# Results for crystals of three elements: formation energy and mean nearest-neighbour distance

The formation energy and mean nearest-neighbour distance shown here for 8 crystals of three elements come from PBEsol+D3 calculations run in GPAW 26.7.0.

| crystal | structure | formation energy (eV/atom) | mean nearest-neighbour distance (Å) |
|---|---|---|---|
| Si2GeC | Pmm2 | 0.373 | 2.072 |
| CdSnP2 | I-42d | -0.124 | 2.507 |
| KZnP | P6_3/mmc | -0.459 | 2.684 |
| RbClF2 | R-3m | -1.827 | 2.108 |
| Na2GeO3 | Cmc2_1 | -1.852 | 1.935 |
| AlGa2P3 | Cc | -0.444 | 2.356 |
| SrAl2As2 | P6_3/mmc | -0.670 | 2.634 |
| Ga2CdS4 | spinel | -0.741 | 2.452 |

Sorting by formation energy doesn't bring the mean nearest-neighbour distance into any clear order here.